## Net spin moments per atom of crystals that contain cobalt

The net spin moments per atom of 9 crystals that contain cobalt were computed at the r2SCAN level with VASP 6.6.1. The table below collects the results. The mean atomic mass followed from the formula and was not part of the calculated results.

```
crystal,net moment per atom (μB),mean atomic mass (u)
CoRu5 (P-3m1),0.27,94
CrCoGe (P6_3/mmc),1.14,61
Cs2ScCoBr6 (P-3m1),0.20,85
FeCoNi6B4 (Amm2),0.39,43
Ga2Co3GeSn (C2/c),0.23,73
FeCo2Se4 (C2/m),0.49,70
CoNiCu2 (Pmm2),0.56,61
CoNiCu4Ag2 (Pm),0.32,73
YCo4B (P6/mmm),0.75,56
```

- A larger net spin moment per atom generally went together with a lower mean atomic mass.
- One exception was CrCoGe: its net spin moment per atom was larger than that of FeCoNi6B4 (1.14 μB against 0.39 μB), yet its mean atomic mass was higher (61 u against 43 u).
- The calculated net spin moment per atom was largest for CrCoGe (1.14 μB) and smallest for Cs2ScCoBr6 (0.20 μB).